### Computed distance to the site's neighbours and change in volume per atom of selected point defects in crystals that contain cadmium

Each row of the table is one of 10 point defects in crystals that contain cadmium. The columns give the distance to the site's neighbours and change in volume per atom. All entries were obtained with r2SCAN+SOC in the unnamed plane-wave code.

```
crystal,crystal structure,defect,mean distance to neighbours (Å),change in volume (%)
CdAg2GeTe2Se2,C2,"Pb-doped, cell of 32 atoms",3.012,2.3
CdSnAs2,P-4m2,"Bi-doped, cell of 32 atoms",2.887,2.0
ZnCdSn2As4,I-4,"In-doped, cell of 40 atoms",2.654,2.0
Cd3Hg2SeS4,I-4m2,"Sb-doped, cell of 30 atoms",2.649,2.0
CdSe,zinc blende,"Mg-doped, cell of 32 atoms",2.581,-0.6
CdS,zinc blende,"Lu-doped, cell of 32 atoms",2.554,1.8
CdHgTeS,P-4m2,25% Ga,2.499,-0.9
CdP2,Pna2_1,"Zn-doped, cell of 24 atoms",2.443,-2.1
CdSnP2,I-42d,"Ga-doped, cell of 32 atoms",2.401,-0.7
CdCu2GeS4,Pmn2_1,"Ga-doped, cell of 32 atoms",2.279,0.1
```

No crystal in the table exceeds the distance to the site's neighbours of Pb-doped CdAg2GeTe2Se2, which is 3.012 Å. None falls below that of Ga-doped CdCu2GeS4, which is 2.279 Å. Crystals with a larger distance to the site's neighbours mostly have a larger change in volume per atom as well. CdHgTeS with 25% Ga and Ga-doped CdCu2GeS4 go against this tendency. CdHgTeS with 25% Ga has the larger distance to the site's neighbours, 2.499 Å against 2.279 Å. Yet its change in volume per atom is smaller, -0.9 % against 0.1 %. The 3 crystals that contain selenium have a mean distance to the site's neighbours of 2.747 Å. The others have a mean of 2.531 Å.